Calculated values (SevenNet-0, SevenNet) of the shear modulus, volume per atom and longitudinal speed of sound are tabulated for 10 crystals that contain germanium. Mean atomic masses are taken from the formulas, not from the calculations.

```
crystal,structure,shear modulus (GPa),volume per atom (Å³),longitudinal speed of sound (km/s),mean atomic mass (u)
SiGe3N4O2,P1,60.0,13.72,6.4,33.40
Zn2Ga2CdGeO8,Cm,36.0,11.68,5.7,41.66
Ca3GeS,Pm-3m,24.4,29.17,5.7,44.98
ZrHfGe2O8,Pm,48.1,11.71,5.0,45.25
Hf2SiGeO8,P-1,105.7,10.66,6.8,48.81
HfSiGePbO8,Imm2,92.7,11.08,6.4,51.20
TiVGe4,F222,47.9,15.47,5.2,64.89
TiReGe,P-62m,36.8,15.04,4.7,102.24
PtIrGe2,Pmn2_1,27.5,16.33,3.6,133.14
Pd3GePb2,R-3m,13.3,19.69,3.0,134.38
```

The shear modulus of Hf2SiGeO8, 105.7 GPa, is the highest shear modulus in the table. At the other end stands Pd3GePb2 with 13.3 GPa. Crystals with a larger volume per atom mostly have a lower shear modulus. An exception is SiGe3N4O2: its volume per atom is larger than that of Zn2Ga2CdGeO8 (13.72 Å³ against 11.68 Å³), yet its shear modulus is higher (60.0 GPa against 36.0 GPa). A mean shear modulus of 86.1 GPa is found for the 3 crystals that contain silicon, against 33.4 GPa for the rest.